## Calculated bulk modulus, minimum optical phonon frequency and maximum zone-centre phonon frequency without LO shift for crystals that contain hafnium

The following table contains calculated values: the bulk modulus, minimum optical phonon frequency and maximum zone-centre phonon frequency without LO shift of 6 crystals that contain hafnium, obtained with MACE-MPA-0 in MACE 0.3.16.

| crystal | bulk modulus (GPa) | min. optical phonon at Γ (cm⁻¹) | max. phonon at Γ, no LO shift (cm⁻¹) |
|---|---|---|---|
| Hf2TiTaN4 (P2/m) | 281.5 | 53.05 | 506.50 |
| HfTa3As2C2 (P3m1) | 226.8 | 50.90 | 418.55 |
| HfTaSi (Ima2) | 188.5 | 75.96 | 303.90 |
| HfGeO4 (P2/c) | 165.1 | 93.72 | 740.82 |
| Hf5As4C (R-3m) | 145.7 | 49.87 | 374.88 |
| SrHfSe3 (cubic perovskite) | 63.6 | −52.97 | 204.10 |

The minimum optical phonon frequency ranges from −52.97 cm⁻¹ for SrHfSe3 to 93.72 cm⁻¹ for HfGeO4. In general, a higher maximum zone-centre phonon frequency without LO shift goes together with a higher minimum optical phonon frequency. Not every pair follows this pattern. For HfTa3As2C2 the maximum zone-centre phonon frequency without LO shift is 418.55 cm⁻¹ and for HfTaSi it is 303.90 cm⁻¹, so HfTa3As2C2 has the higher maximum zone-centre phonon frequency without LO shift, yet the minimum optical phonon frequency of HfTa3As2C2, 50.90 cm⁻¹, is lower than the 75.96 cm⁻¹ of HfTaSi. Negative entries in the phonon table should be read as imaginary frequencies. A structure that shows one is not stable in the form given.